Films that contain tin: surface energy and mean nearest-neighbour distance

For 10 films that contain tin, the surface energy and mean nearest-neighbour distance were calculated with PET-OMat-S using UPET and are given below.

\begin{tabular}{lrrrr}
\hline
crystal & crystal structure & film & surface energy (J/m²) & mean nearest-neighbour distance (Å) \\
\hline
SnPb2TeSe2(010) & Immm & 13.1 Å & 0.24 & 2.941 \\
Mg2SnS3(10-10) & P-3m1 & 13.1 Å & 0.63 & 2.515 \\
SnPb4Te5(11-20) & R-3m & 6.8 Å & 0.40 & 3.053 \\
AuPd2Sn2(11-20) & P3m1 & 6.7 Å & 0.69 & 2.728 \\
Cd2Ni3Sn2(110) & C2/m & 11.6 Å & 1.00 & 2.565 \\
CdSnP2(11-20) & P3m1 & 6.2 Å & 0.45 & 2.503 \\
Sc2Ni2Sn(100) & P4/mbm & 3.6 Å & 1.39 & 2.493 \\
Sn3N4(0001) & P6\_3/m & 8.7 Å & 1.52 & 2.029 \\
IrSn(10-10) & NiAs type & 6.9 Å & 1.05 & 2.639 \\
PtSn(10-10) & NiAs type & 10.7 Å & 0.77 & 2.736 \\
\hline
\end{tabular}

The largest mean nearest-neighbour distance in the table is found for SnPb4Te5(11-20) (3.053 Å), the smallest for Sn3N4(0001) (2.029 Å). Crystals with a larger mean nearest-neighbour distance tend to have a lower surface energy. An exception is formed by IrSn(10-10) and CdSnP2(11-20): IrSn(10-10) has the larger mean nearest-neighbour distance (2.639 Å against 2.503 Å), yet its surface energy is higher (1.05 J/m² against 0.45 J/m²). PtSn(10-10) and Mg2SnS3(10-10) constitute a further case that runs counter to the tendency. The mean nearest-neighbour distance is larger for PtSn(10-10), at 2.736 Å versus 2.515 Å, whereas the surface energy is higher for PtSn(10-10) (0.77 J/m²) than for Mg2SnS3(10-10) (0.63 J/m²). Mg2SnS3(10-10) and Sc2Ni2Sn(100) are nearly alike in mean nearest-neighbour distance (2.515 Å and 2.493 Å) yet differ clearly in surface energy (0.63 J/m² and 1.39 J/m²).